Below are 12 crystals that contain nickel. The density of states near the Fermi level and formation energy shown for them are PBE results from GPAW. One column is different. The mean atomic mass comes from the formula, not from the calculations.

\begin{tabular}{lrrr}
\hline
crystal & mean atomic mass (u) & DOS within 0.2 eV of the Fermi level (states/eV per atom) & formation energy (eV/atom) \\
\hline
NiPdAs (P-62m) & 80 & 0.691 & -0.16 \\
CdNiAg3Se4 (P-43m) & 90 & 0.697 & -0.06 \\
NiIrSi2 (Pmc2\_1) & 77 & 0.337 & -0.59 \\
Hf2TiNiSi4 (Pm) & 72 & 0.525 & -0.56 \\
NiCuPdSn (Pmn2\_1) & 87 & 0.514 & -0.21 \\
InNi4Ge (P-6m2) & 70 & 0.624 & -0.12 \\
NiPdPt2Si4 (Pm) & 83 & 0.304 & -0.57 \\
CrAlNi6 (P4/mmm) & 54 & 1.132 & -0.23 \\
Fe3Ni2 (R-3m) & 57 & 1.147 & 0.04 \\
V2Ni (antifluorite) & 54 & 1.938 & 0.45 \\
Al4NiRu (R-3m) & 45 & 0.560 & -0.37 \\
ZnNi (CsCl type) & 62 & 0.596 & -0.24 \\
\hline
\end{tabular}

Now compare the density of states near the Fermi level with the formation energy. Crystals whose density of states near the Fermi level is higher mostly have a higher formation energy too. This is a tendency, not a strict rule. Not every pair follows this. For CrAlNi6, the density of states near the Fermi level is 1.132 states/eV per atom, above the 0.624 states/eV per atom of InNi4Ge. But the formation energy of CrAlNi6 is -0.23 eV/atom, which is lower than the -0.12 eV/atom of InNi4Ge. 3 of the crystals contain silicon. Their average density of states near the Fermi level comes to 0.389 states/eV per atom. The other crystals average 0.878 states/eV per atom.